Calculated density and mean nearest-neighbour distance of crystals of space group R-3m that contain iridium

Using Quantum ESPRESSO 7.5 at the PBEsol level, we have calculated the density and mean nearest-neighbour distance of 10 crystals of space group R-3m that contain iridium. The results are collected in the table below. The mean atomic mass requires no calculation, as it is fixed by the chemical formula.

| crystal | mean atomic mass (u) | density (g/cm³) | mean nearest-neighbour distance (Å) |
|---|---|---|---|
| LaIr3 | 178.89 | 16.37 | 2.74 |
| FeIr | 124.03 | 16.08 | 2.60 |
| GaIr | 130.97 | 15.37 | 2.61 |
| Co2RhIr | 103.25 | 13.84 | 2.57 |
| Ti4FeNiIr2 | 86.31 | 10.39 | 2.60 |
| Ti4FeCuIr2 | 86.91 | 10.33 | 2.60 |
| Sc4Ga2PtIr | 88.32 | 8.41 | 2.81 |
| Al3Ir | 68.29 | 7.53 | 2.62 |
| CoIrSi4 | 60.58 | 7.28 | 2.33 |
| CsIrS2 | 97.31 | 6.42 | 2.58 |

A higher density is, for the most part, accompanied by a higher mean atomic mass. Comparing Ti4FeNiIr2 with CsIrS2 illustrates a departure from the trend. With a density of 10.39 g/cm³ against 6.42 g/cm³, Ti4FeNiIr2 might be expected to follow the pattern, yet its mean atomic mass of 86.31 u is lower than the 97.31 u found for CsIrS2. Despite having heavier atoms, CsIrS2 is less dense than Ti4FeNiIr2. This is explained by the volume per atom, which is 25.15 Å³ for CsIrS2 and 13.79 Å³ for Ti4FeNiIr2. The density of LaIr3 (16.37 g/cm³) is very close to that of FeIr (16.08 g/cm³), whereas their mean atomic masses are distinctly different, at 178.89 u and 124.03 u respectively. The highest density in the table belongs to LaIr3 (16.37 g/cm³), and the lowest to CsIrS2 (6.42 g/cm³).